Below are formation energy, density of states near the Fermi level and mean nearest-neighbour distance of 11 crystals that contain actinium. All values come from r2SCAN calculations in the unnamed code.

\begin{tabular}{lrrrr}
\hline
crystal & structure & formation energy (eV/atom) & DOS within 0.2 eV of the Fermi level (states/eV per atom) & mean nearest-neighbour distance (Å) \\
\hline
Ac3La & Cu3Au type & 0.01 & 1.86 & 3.96 \\
Ac3Si & P6\_3/mmc & -0.10 & 0.90 & 3.41 \\
Ac3In & P6\_3/mmc & -0.26 & 1.23 & 3.63 \\
Ac2ZnHg & Heusler & -0.40 & 1.02 & 3.44 \\
Ac2ZnPb & Heusler & -0.44 & 0.85 & 3.51 \\
Ac4MgHgGe2 & R-3m & -0.45 & 0.86 & 3.40 \\
Ac2ZnGe & Heusler & -0.46 & 0.77 & 3.38 \\
Ac4LiHgGe2 & R-3m & -0.48 & 0.86 & 3.37 \\
Ac4CuHgGe2 & R-3m & -0.49 & 0.88 & 3.30 \\
Ac2ZnSn & Heusler & -0.49 & 0.78 & 3.48 \\
Ac4CdHgGe2 & R-3m & -0.53 & 0.85 & 3.43 \\
\hline
\end{tabular}

In most cases, the density of states near the Fermi level increases as the formation energy does. An exception: the formation energy of Ac2ZnPb is higher than that of Ac4CuHgGe2 (-0.44 eV/atom against -0.49 eV/atom), whereas its density of states near the Fermi level is lower (0.85 states/eV per atom against 0.88 states/eV per atom). Likewise, Ac2ZnGe combines a higher formation energy than Ac4CdHgGe2 (-0.46 eV/atom versus -0.53 eV/atom) with a lower density of states near the Fermi level (0.77 states/eV per atom versus 0.85 states/eV per atom). Ac3La has the highest density of states near the Fermi level in the table, 1.86 states/eV per atom. The lowest density of states near the Fermi level, 0.77 states/eV per atom, belongs to Ac2ZnGe. The series Ac2ZnGe 0.77 states/eV per atom, Ac2ZnSn 0.78 states/eV per atom, Ac2ZnPb 0.85 states/eV per atom varies one element down a group, and the density of states near the Fermi level goes up with every step.